Debye temperature, volume per atom and elastic constant C13 computed for crystals that contain lead

Below are the Debye temperature, volume per atom and elastic constant C13 of 16 crystals that contain lead. The calculations used SevenNet-0 as implemented in SevenNet 0.13.0.

\begin{tabular}{lrrr}
\hline
crystal & elastic Debye temperature (K) & volume per atom (Å³) & C13 (GPa) \\
\hline
Cd3PbSe4 (R3m) & 133 & 32.1 & 29 \\
SnPb6Se7 (R-3) & 166 & 29.8 & 35 \\
Zr4AlPb (P-6m2) & 178 & 22.2 & 53 \\
HfFePb (P-62m) & 182 & 19.5 & 73 \\
Zn5PbSe6 (P3m1) & 182 & 25.7 & 32 \\
Pb7Se3S4 (R-3m) & 182 & 28.4 & 38 \\
CdPbSe2 (P4/mmm) & 200 & 27.0 & 26 \\
SnPb3S4 (P4/mmm) & 202 & 26.6 & 19 \\
La2TiPbO6 (R-3) & 310 & 15.4 & 45 \\
BaSrPb2O6 (P4/mmm) & 311 & 16.2 & 45 \\
SrRu2PbO6 (P4/mmm) & 325 & 12.7 & 137 \\
TiPbSeO2 (P4/mmm) & 345 & 16.4 & 51 \\
Ba2TiPbO6 (P4mm) & 400 & 15.1 & 57 \\
BaSn2PbO6 (P4/mmm) & 430 & 14.4 & 84 \\
Ba2Zr3PbO9 (P4/mmm) & 465 & 15.2 & 88 \\
ZrAl2PbO6 (P4/mmm) & 561 & 10.5 & 131 \\
\hline
\end{tabular}

- Crystals with a higher Debye temperature mostly have a smaller volume per atom.
- CdPbSe2 and Zr4AlPb go against this tendency. CdPbSe2 has the higher Debye temperature (200 K against 178 K), yet its volume per atom is larger: 27.0 Å³ against 22.2 Å³.
- Averaged over the 8 crystals that contain oxygen, the Debye temperature is 393 K. For the rest it is 178 K.